The change in volume per atom and distance to the site's neighbours of selected point defects in crystals that contain aluminium, as calculated

The table below collects the change in volume per atom and distance to the site's neighbours for 11 point defects in crystals that contain aluminium. Every value comes from a PBE calculation carried out in VASP.

<table>
<tr><th>crystal</th><th>crystal structure</th><th>defect</th><th>change in volume (%)</th><th>mean distance to neighbours (Å)</th></tr>
<tr><td>AlInSbAs</td><td>R3m</td><td>25% Se</td><td>0.95</td><td>2.85</td></tr>
<tr><td>Al5Cu3</td><td>Pm</td><td>16.7% Ag</td><td>3.06</td><td>2.78</td></tr>
<tr><td>Al2In4Sb5As</td><td>P3m1</td><td>Se-doped, cell of 36 atoms</td><td>-0.25</td><td>2.75</td></tr>
<tr><td>CsAl3</td><td>I-4m2</td><td>Cd-doped, cell of 24 atoms</td><td>1.33</td><td>2.73</td></tr>
<tr><td>Al2GaSb3</td><td>P3m1</td><td>5.56% Zn</td><td>-0.25</td><td>2.65</td></tr>
<tr><td>BaAlSiH</td><td>P3m1</td><td>16.7% P, +0.5% biaxial strain in the (0001) plane</td><td>-0.40</td><td>2.54</td></tr>
<tr><td>Al3SbAs2</td><td>Imm2</td><td>Zn-doped, cell of 30 atoms</td><td>-0.25</td><td>2.53</td></tr>
<tr><td>AlGaSbAs</td><td>P3m1</td><td>12.5% O</td><td>-1.55</td><td>2.33</td></tr>
<tr><td>Al3GaInN5</td><td>R3m</td><td>Pb-doped, cell of 40 atoms</td><td>1.09</td><td>2.24</td></tr>
<tr><td>ScAlO3</td><td>R3c</td><td>Mg-doped, cell of 40 atoms</td><td>1.99</td><td>2.07</td></tr>
<tr><td>LaYAl2O6</td><td>Imm2</td><td>Ge-doped, cell of 40 atoms</td><td>0.76</td><td>1.92</td></tr>
</table>

The change in volume per atom is largest for Al5Cu3 with 16.7% Ag, with 3.06 %, and smallest for AlGaSbAs with 12.5% O, with -1.55 %. In this table, the distance to the site's neighbours and the change in volume per atom show no clear relation to each other. Averaged over the 5 crystals that contain antimony, the change in volume per atom is -0.27 %. For the remaining crystals the mean is 1.30 %. Although the distance to the site's neighbours of Al5Cu3 with 16.7% Ag is close to that of Se-doped Al2In4Sb5As, at 2.78 Å compared with 2.75 Å, the two crystals have clearly different changes in volume per atom, 3.06 % for Al5Cu3 with 16.7% Ag and -0.25 % for Se-doped Al2In4Sb5As.